The 9 crystals that contain sulfur in the table were treated with PBEsol in GPAW 26.7.0, and their effective hole mass, effective electron mass and minimum direct gap are given as calculated. Structural relaxation preceded these calculations and used PBE+D3(BJ). Unlike the other columns, the mean atomic mass comes from the formula, not from the calculations.

| crystal | mean atomic mass (u) | hole mass (mₑ) | electron mass (mₑ) | minimum direct gap (eV) |
|---|---|---|---|---|
| AlGaSeS (P3m1) | 52 | 0.394 | 0.519 | 1.588 |
| MoS2 (P6_3/mmc) | 53 | 0.698 | 0.567 | 1.692 |
| MoS2 (R3m) | 53 | 0.683 | 0.598 | 1.766 |
| GaInS2 (P-6m2) | 62 | 0.328 | 0.153 | 0.943 |
| PtSnS4 (P2/m) | 74 | 0.459 | 0.470 | 1.003 |
| Ga3InSe3S (P3m1) | 74 | 0.211 | 0.110 | 0.625 |
| HfPtS4 (P2/m) | 84 | 0.547 | 0.433 | 0.829 |
| Mo2TeSe2S (P3m1) | 85 | 1.010 | 0.568 | 1.361 |
| Bi2Te2S (R3m) | 141 | 0.150 | 0.132 | 0.522 |

Crystals with a larger effective electron mass tend to have a larger minimum direct gap as well. HfPtS4 is an exception: its effective electron mass is larger than that of GaInS2 (0.433 mₑ against 0.153 mₑ), yet its minimum direct gap is smaller (0.829 eV against 0.943 eV). Averaged over the 3 crystals that contain molybdenum, the effective electron mass is 0.578 mₑ, against 0.303 mₑ for the rest.